What follows is a table of 6 crystals of three elements together with their volume per atom, elastic constant C11 and elastic constant C33, each value calculated with rev-vdW-DF2 in VASP.

```
crystal,volume per atom (Å³),C11 (GPa),C33 (GPa)
Mg3H4O5 (P-3m1),8.34,187.86,76.8
TiSeS (P-3m1),19.98,127.09,45.0
TaPtSe4 (P-3m1),22.19,129.09,33.9
CdIBr (P3m1),32.61,44.22,21.4
AlInTe2 (P-6m2),33.76,58.17,30.1
GePbBr6 (P312),34.52,16.71,18.1
```

The two properties tend to move in opposite directions: where the volume per atom is larger, the elastic constant C33 is usually lower. The comparison between AlInTe2 and CdIBr departs from this pattern, since AlInTe2 has the larger volume per atom, 33.76 Å³ against 32.61 Å³, while its elastic constant C33 is higher, 30.1 GPa against 21.4 GPa. Of the crystals in the table, GePbBr6 has the largest volume per atom, at 34.52 Å³, and Mg3H4O5 the smallest volume per atom, at 8.34 Å³.